The table lists the substitution energy and density of states near the Fermi level of 6 manganese-doped crystals, which we calculate with PBE in GPAW 26.7.0.

```json
[
  {"crystal": "V6FeNi", "crystal structure": "Pm-3", "defect": "Mn-doped, cell of 32 atoms", "substitution energy (eV)": 0.1, "DOS within 0.4 eV of the Fermi level (states/eV per atom)": 1.0},
  {"crystal": "Nb2W", "crystal structure": "P-3m1", "defect": "Mn-doped, +1% biaxial strain in the (0001) plane, cell of 27 atoms", "substitution energy (eV)": 0.3, "DOS within 0.4 eV of the Fermi level (states/eV per atom)": 0.9},
  {"crystal": "Al6Co5Ru", "crystal structure": "P4/mmm", "defect": "Mn-doped, cell of 24 atoms", "substitution energy (eV)": 1.0, "DOS within 0.4 eV of the Fermi level (states/eV per atom)": 0.5},
  {"crystal": "CoNiSi4", "crystal structure": "R-3m", "defect": "Mn-doped, cell of 24 atoms", "substitution energy (eV)": 1.1, "DOS within 0.4 eV of the Fermi level (states/eV per atom)": 0.3},
  {"crystal": "SiGe6C", "crystal structure": "P3m1", "defect": "Mn-doped, cell of 32 atoms", "substitution energy (eV)": 1.6, "DOS within 0.4 eV of the Fermi level (states/eV per atom)": 0.2},
  {"crystal": "Ti3NbSi8", "crystal structure": "Cm", "defect": "Mn-doped, cell of 24 atoms", "substitution energy (eV)": 1.9, "DOS within 0.4 eV of the Fermi level (states/eV per atom)": 0.4}
]
```

- At 1.0 states/eV per atom, the density of states near the Fermi level of Mn-doped V6FeNi exceeds that of every other crystal here, and at 0.2 states/eV per atom, the density of states near the Fermi level of Mn-doped SiGe6C falls below all the rest.
- A higher substitution energy tends to go with a lower density of states near the Fermi level in this set.
- One exception involves Mn-doped Ti3NbSi8 and Mn-doped CoNiSi4. The substitution energy of Mn-doped Ti3NbSi8 is higher (1.9 eV against 1.1 eV), but its density of states near the Fermi level is higher (0.4 states/eV per atom against 0.3 states/eV per atom).
- The 3 crystals that contain silicon have a mean density of states near the Fermi level of 0.3 states/eV per atom, the others one of 0.8 states/eV per atom.

Each defect is neutral, and its energy counts atoms exchanged with the pure elements.